For each of 8 point defects in crystals that contain aluminium, the outward shift of the neighbours and maximum shift of a host atom were calculated with PET-OMat-S using UPET 0.3.1 and are given in the table below.

| crystal | crystal structure | defect | mean outward shift of neighbours (Å) | max. shift of a host atom (Å) |
|---|---|---|---|---|
| Al2Ga3Sb3As2 | R3m | Ga vacancy (next to 1 As and 3 Sb), cell of 29 atoms | -0.311 | 0.3 |
| Al2SbAs | P-4m2 | Al vacancy (next to 2 As and 2 Sb), cell of 31 atoms | -0.197 | 0.2 |
| Al2Ga3InAs4P2 | P1 | Al vacancy (site 3 of 4), cell of 23 atoms | -0.117 | 0.3 |
| Ti6AlTlN2 | Fm-3m | Tl vacancy, cell of 39 atoms | -0.069 | 0.1 |
| Al5GaP6 | P3m1 | Al vacancy (site 5 of 5), cell of 35 atoms | -0.063 | 0.2 |
| TiAl2 | Cmmm | Al vacancy (site 1 of 3), cell of 35 atoms | -0.023 | 0.1 |
| Al3InN4 | Cm | Al vacancy (site 1 of 3), cell of 31 atoms | 0.230 | 0.3 |
| ScAlGaN3 | P3m1 | Al vacancy (site 2 of 2), cell of 35 atoms | 1.308 | 1.6 |

In this table, the maximum shift of a host atom and the outward shift of the neighbours show no clear relation. The extremes of outward shift of the neighbours are 1.308 Å for the Al vacancy in ScAlGaN3 and -0.311 Å for the Ga vacancy in Al2Ga3Sb3As2.